**Calculated density of states near the Fermi level and defect formation energy of point defects in crystals that contain rhodium**

To get a feel for how such data can be read, we start from a table of 16 point defects in crystals that contain rhodium. Their density of states near the Fermi level and defect formation energy were calculated with PBEsol in VASP 6.6.1.

| crystal | crystal structure | defect | DOS within 0.4 eV of the Fermi level (states/eV per atom) | defect formation energy (eV) |
|---|---|---|---|---|
| Li4RhH4 | I4/m | Rh vacancy, cell of 35 atoms | 0.12 | 1.71 |
| Rh3Si2 | P-3m1 | Rh vacancy (11-fold site), cell of 29 atoms | 0.29 | 1.20 |
| Al2CuRh | Pmm2 | Rh-on-Al antisite (next to 6 Cu and 2 Rh), cell of 24 atoms | 0.36 | 0.07 |
| CuRh2N2Cl2 | R3m | Cu-on-Rh antisite (site 2 of 2), cell of 28 atoms | 0.50 | 0.75 |
| Pt5Rh3 | I4/mmm | Pt vacancy (next to 8 Pt and 4 Rh), cell of 31 atoms | 1.53 | 1.17 |
| Al3NiRh2 | P-3m1 | Rh vacancy, cell of 35 atoms | 0.47 | 1.66 |
| Al10Co3PtRh | Pm | Pt-on-Co antisite (next to 8 Al, 1 Co and 1 Rh), cell of 30 atoms | 0.41 | -0.61 |
| AlRh | CsCl type | Al vacancy, cell of 31 atoms | 0.19 | 0.31 |
| Al3CoRhRu | Amm2 | Rh vacancy, cell of 23 atoms | 0.41 | 2.55 |
| RhRu | R-3m | Rh-on-Ru antisite, cell of 32 atoms | 1.08 | -0.03 |
| Al6Cu5Rh | Pmmm | Rh-on-Cu antisite (next to 8 Al, 5 Cu and 1 Rh), cell of 24 atoms | 0.25 | -1.95 |
| BaRh2As2 | I4/mmm | As vacancy, cell of 24 atoms | 0.55 | 2.51 |
| NiRhAs | P4/nmm | H interstitial, cell of 25 atoms | 0.27 | 1.03 |
| LiAl2Rh | Heusler | Rh vacancy, cell of 31 atoms | 0.36 | 3.18 |
| PtRhO4 | Cmmm | Rh vacancy, cell of 23 atoms | 0.66 | 4.47 |
| BaRh2AsP | I4mm | P-on-As antisite, cell of 25 atoms | 0.61 | -0.43 |

Of all the crystals listed, the Pt vacancy in Pt5Rh3 has the highest density of states near the Fermi level (1.53 states/eV per atom) and the Rh vacancy in Li4RhH4 the lowest (0.12 states/eV per atom). If we compare the density of states near the Fermi level with the defect formation energy, no clear pattern appears in these data. Among the crystals listed, 3 contain platinum. Their density of states near the Fermi level averages 0.87 states/eV per atom, compared with 0.42 states/eV per atom for the others.

All defects here are neutral, and their energies refer to atoms exchanged with the pure elements.